For 13 crystals of space group P4/mmm that contain oxygen, the table gives volume per atom and density. The values come from MACE-MPA-0 calculations that I run in MACE. The column with the mean atomic mass needs no calculation beyond the formula.

\begin{tabular}{lrrr}
\hline
crystal & volume per atom (Å³) & density (g/cm³) & mean atomic mass (u) \\
\hline
NaPbO2 & 14.1 & 7.7 & 66 \\
Ba4HfSnPb2O12 & 15.6 & 7.7 & 73 \\
HfTa3O8 & 10.6 & 11.1 & 71 \\
SrCaMn2O6 & 11.3 & 4.9 & 33 \\
ZrGe2SnO6 & 13.8 & 5.4 & 45 \\
SrHfSnPbO6 & 14.1 & 8.1 & 69 \\
InBi2BrO4 & 17.4 & 8.1 & 85 \\
Ba2CeTiO6 & 15.4 & 6.0 & 56 \\
HfTi2PbO6 & 11.9 & 8.0 & 58 \\
NaCuO & 15.0 & 3.8 & 34 \\
TaInGe2O6 & 13.8 & 6.5 & 54 \\
Sr2SnPbO6 & 14.9 & 6.7 & 60 \\
La2ScFeO6 & 12.8 & 6.1 & 47 \\
\hline
\end{tabular}

NaCuO has the lowest density, 3.8 g/cm³, and HfTa3O8 the highest, 11.1 g/cm³. As a rule, though not a strict one, a crystal with a higher density also has a higher mean atomic mass.

Compare SrHfSnPbO6 with Ba4HfSnPb2O12. The density is 8.1 g/cm³ for SrHfSnPbO6 and 7.7 g/cm³ for Ba4HfSnPb2O12. The mean atomic mass is 69 u and 73 u. So SrHfSnPbO6 has the higher density and yet the lower mean atomic mass. Density is mean atomic mass over volume per atom, so Ba4HfSnPb2O12 ends up less dense than SrHfSnPbO6 despite its heavier atoms. Its volume per atom is 15.6 Å³, against 14.1 Å³ for SrHfSnPbO6. Averaged over the crystals that contain hafnium, 4 in all, the density is 8.7 g/cm³. For the rest it is 6.1 g/cm³.